### Calculated density and mean nearest-neighbour distance of crystals of three elements

The table lists the density and mean nearest-neighbour distance of 7 crystals of three elements, calculated with PET-OMAD-S in UPET. The mean atomic mass in the table is not a result of the calculations. It follows directly from the chemical formula.

```json
[
  {"crystal": "Si3Ge3N8 (P31c)", "density (g/cm³)": 4.313, "mean atomic mass (u)": 29.59, "mean nearest-neighbour distance (Å)": 1.764},
  {"crystal": "MgCo2O4 (Pmmn)", "density (g/cm³)": 5.184, "mean atomic mass (u)": 29.45, "mean nearest-neighbour distance (Å)": 1.904},
  {"crystal": "CaCo2Ge2 (I4/mmm)", "density (g/cm³)": 6.457, "mean atomic mass (u)": 60.64, "mean nearest-neighbour distance (Å)": 2.456},
  {"crystal": "WSn3O8 (Immm)", "density (g/cm³)": 7.512, "mean atomic mass (u)": 55.66, "mean nearest-neighbour distance (Å)": 2.015},
  {"crystal": "TaNb4C5 (C2/m)", "density (g/cm³)": 9.235, "mean atomic mass (u)": 61.26, "mean nearest-neighbour distance (Å)": 2.208},
  {"crystal": "WMoN (R3m)", "density (g/cm³)": 13.842, "mean atomic mass (u)": 97.93, "mean nearest-neighbour distance (Å)": 2.142},
  {"crystal": "Hf2W5N7 (C2/m)", "density (g/cm³)": 15.553, "mean atomic mass (u)": 98.16, "mean nearest-neighbour distance (Å)": 2.146}
]
```

Of all crystals listed, Hf2W5N7 has the highest density (15.553 g/cm³), while Si3Ge3N8 has the lowest density (4.313 g/cm³). Crystals with a higher mean atomic mass tend to have a higher density as well. The tendency does not hold for Si3Ge3N8 and MgCo2O4. Although Si3Ge3N8 has a higher mean atomic mass, 29.59 u compared with 29.45 u, its density of 4.313 g/cm³ is lower than the 5.184 g/cm³ of MgCo2O4. The atoms of Si3Ge3N8 are heavier, yet Si3Ge3N8 is the less dense of the two. They take up more room, with a volume per atom of 11.390 Å³ against 9.434 Å³ for MgCo2O4. Since density is the mean atomic mass divided by the volume per atom, this accounts for the difference.